# Crystals that contain carbon: mean nearest-neighbour distance and density

We start from a table of 8 crystals that contain carbon. For each one it gives the mean nearest-neighbour distance and density, as calculated with PET-OMat-S in UPET.

```
crystal   structure  mean nearest-neighbour distance (Å)  density (g/cm³)
ZrNb2CN2     I4/mmm                                2.210            7.533
NbWC2        P4/mmm                                2.215           11.421
Ge11C          P3m1                                2.367            5.112
HfC5N8          I-4                                1.403            4.556
VMnC          I-4m2                                1.930            6.239
Zr3CN2     P6_3/mmc                                2.303            6.963
TaCrC2       P4/mmm                                2.164           10.382
HfCr2CN2     I4/mmm                                2.055            8.612
```

In this set, no crystal has a density above that of NbWC2 (11.421 g/cm³), and none has one below that of HfC5N8 (4.556 g/cm³). Knowing the mean nearest-neighbour distance of a crystal here tells us little about its density. The mean nearest-neighbour distance is 2.210 Å for ZrNb2CN2 and 2.215 Å for NbWC2, nearly the same. The density, however, is 7.533 g/cm³ for the first and 11.421 g/cm³ for the second.